### Table of bulk modulus and elastic constant C33 for crystals that contain nitrogen

The following table gives bulk modulus and elastic constant C33 for 9 crystals that contain nitrogen. The values were obtained with PBEsol, as implemented in Quantum ESPRESSO. The calculations leave open whether all of these crystals can be made. Some of them have only been proposed on paper.

| crystal | structure | bulk modulus (GPa) | C33 (GPa) |
|---|---|---|---|
| HfTi2N3 | P-3m1 | 286.65 | 493 |
| Hf3TiN4 | P4/mmm | 285.31 | 618 |
| MoN | wurtzite | 276.68 | 625 |
| ZrN | NiAs type | 264.57 | 544 |
| Zr2CN | R-3m | 252.62 | 462 |
| Sc2Al3InN6 | P-3m1 | 226.68 | 497 |
| ScGaIn2N4 | R-3m | 196.87 | 385 |
| Al2PN | R-3m | 150.61 | 317 |
| Sc2AlInN4 | P3m1 | 148.07 | 152 |

- MoN shows the highest elastic constant C33 in the table, 625 GPa, while Sc2AlInN4 shows the lowest, 152 GPa.
- The elastic constant C33 and the bulk modulus tend to rise together: a higher elastic constant C33 usually comes with a higher bulk modulus.
- The tendency fails for MoN and HfTi2N3. Although MoN has the higher elastic constant C33, 625 GPa against 493 GPa, its bulk modulus of 276.68 GPa is lower than the 286.65 GPa of HfTi2N3.
- For HfTi2N3 and Sc2Al3InN6, the elastic constant C33 is 493 GPa and 497 GPa, nearly the same, whereas the bulk modulus is 286.65 GPa and 226.68 GPa.
- Of the crystals in the table, 3 contain aluminium. Their mean elastic constant C33 is 322 GPa, while the others average 521 GPa.